The table covers 15 crystals that contain phosphorus. Their volume per atom and density were not measured but calculated, using GFN1-xTB as implemented in tblite. The mean atomic mass was worked out from the formula and was not part of the computed results.

| crystal | structure | mean atomic mass (u) | volume per atom (Å³) | density (g/cm³) |
|---|---|---|---|---|
| In4AsP3 | I-42m | 78.4 | 26.9 | 4.837 |
| Ga2In2As3P | R3m | 78.1 | 24.7 | 5.249 |
| AlIn2P3 | Cm | 58.3 | 24.6 | 3.936 |
| Ga2In2AsP3 | Pm | 67.1 | 24.2 | 4.603 |
| Al2Ga4SbAs4P | C2 | 65.4 | 23.7 | 4.578 |
| Ga4As3P | P-43m | 66.8 | 23.6 | 4.703 |
| Al5In3As2P6 | C2 | 50.9 | 23.1 | 3.667 |
| Al3GaSbAs2P | Pm | 56.7 | 22.9 | 4.115 |
| Al3InAsP3 | R3m | 45.5 | 22.6 | 3.343 |
| GaIn2As2P5 | R3m | 60.4 | 22.5 | 4.453 |
| Al4Ga3As5P2 | Cm | 53.8 | 22.3 | 4.008 |
| Al7Ga2InP10 | Pm | 37.6 | 22.1 | 2.830 |
| Al5GaP6 | Pmm2 | 32.5 | 21.6 | 2.504 |
| InP | rock salt | 72.9 | 20.1 | 6.030 |
| AlB7P8 | Fmm2 | 21.9 | 16.6 | 2.189 |

Where the mean atomic mass was higher, the volume per atom was mostly larger too. InP and Al5In3As2P6 did not fit this. The mean atomic mass of InP was higher (72.9 u against 50.9 u), but its volume per atom, 20.1 Å³, was smaller than the 23.1 Å³ of Al5In3As2P6. The volume per atom was largest for In4AsP3 and smallest for AlB7P8, with values of 26.9 Å³ and 16.6 Å³. Of the crystals in the table, 10 contain arsenic. Their mean volume per atom was 23.6 Å³, against 21.0 Å³ for the others.